Below are the gap between filled and empty levels, maximum atomic spin moment and maximum shift of a host atom of 10 point defects in crystals that contain vanadium. None of these numbers are measured. They come from PBE calculations done in VASP 6.6.1.

| crystal | crystal structure | defect | gap between filled and empty levels (eV) | max. spin moment of an atom (μB) | max. shift of a host atom (Å) |
|---|---|---|---|---|---|
| VAl3O6 | R3 | V vacancy, cell of 39 atoms | 0.50 | 0.99 | 0.35 |
| ZrV2H2O6 | – | V vacancy, sheet, cell of 32 atoms | 0.47 | 0.48 | 1.73 |
| Hf2TiVO8 | Pm | O vacancy (site 6 of 8), cell of 23 atoms | 0.25 | 1.17 | 0.36 |
| Li4VSbO6 | C2 | O interstitial, cell of 37 atoms | 0.15 | 1.80 | 0.93 |
| Li2V3MnO8 | R3m | O vacancy (next to 1 Mn and 3 V), cell of 27 atoms | 0.13 | 4.23 | 0.09 |
| Li2VAlO4 | P2/m | Li-on-Al antisite, cell of 32 atoms | 0.09 | 1.37 | 0.17 |
| TaNbV2O10 | Pm | O vacancy (site 8 of 8), cell of 27 atoms | 0.06 | 1.11 | 0.35 |
| LiMgVO4 | Cmcm | Mg interstitial, cell of 29 atoms | 0.05 | 0.89 | 1.73 |
| HfVO4 | Pmn2_1 | V-on-Hf antisite, cell of 24 atoms | 0.00 | 1.37 | 0.32 |
| Sr2VCrO6 | Fm-3m | Cr vacancy, cell of 39 atoms | 0.00 | 1.78 | 0.27 |

In most cases, a crystal whose maximum shift of a host atom is larger has a maximum atomic spin moment that is smaller. The trend does not hold everywhere. The O interstitial in Li4VSbO6 has a larger maximum shift of a host atom than the V vacancy in VAl3O6 (0.93 Å vs. 0.35 Å), and still its maximum atomic spin moment (1.80 μB) is larger than that of the V vacancy in VAl3O6 (0.99 μB).